## Crystals that contain aluminium, calculated effective electron mass, band gap and effective hole mass

We calculated effective electron mass, band gap and effective hole mass for 10 crystals that contain aluminium with RPBE, using VASP 6.6.1. The table gives the results. All structures had been relaxed with PBE before these calculations.

<table>
<tr><th>crystal</th><th>structure</th><th>electron mass (mₑ)</th><th>band gap (eV)</th><th>hole mass (mₑ)</th></tr>
<tr><td>AlGaInAs3</td><td>Imm2</td><td>0.03</td><td>0.40</td><td>0.080</td></tr>
<tr><td>AlIn2As2P</td><td>Imm2</td><td>0.05</td><td>0.47</td><td>0.103</td></tr>
<tr><td>Al2Ga6P7N</td><td>Pm</td><td>0.17</td><td>0.83</td><td>0.240</td></tr>
<tr><td>Al6AsP5</td><td>P31m</td><td>0.33</td><td>1.99</td><td>0.419</td></tr>
<tr><td>YSc2Al2N5</td><td>R3m</td><td>0.33</td><td>0.41</td><td>0.437</td></tr>
<tr><td>Sc2AlInN4</td><td>Cm</td><td>0.53</td><td>1.36</td><td>0.494</td></tr>
<tr><td>AlGaIn2S6</td><td>R3</td><td>0.10</td><td>0.79</td><td>0.690</td></tr>
<tr><td>BaZrAl2O6</td><td>R32</td><td>0.91</td><td>3.10</td><td>1.112</td></tr>
<tr><td>AlGaIn2O6</td><td>R3</td><td>0.22</td><td>2.05</td><td>1.749</td></tr>
<tr><td>YAlIn2N4</td><td>Cm</td><td>0.15</td><td>0.74</td><td>1.935</td></tr>
</table>

The band gap is largest for BaZrAl2O6, at 3.10 eV, and smallest for AlGaInAs3, at 0.40 eV. Crystals with a larger band gap mostly have a larger effective electron mass. Against this tendency, AlGaIn2S6 has a larger band gap than YSc2Al2N5 (0.79 eV against 0.41 eV) and still a smaller effective electron mass (0.10 mₑ against 0.33 mₑ). As is usual for RPBE, the calculated band gaps tend to fall below measured values.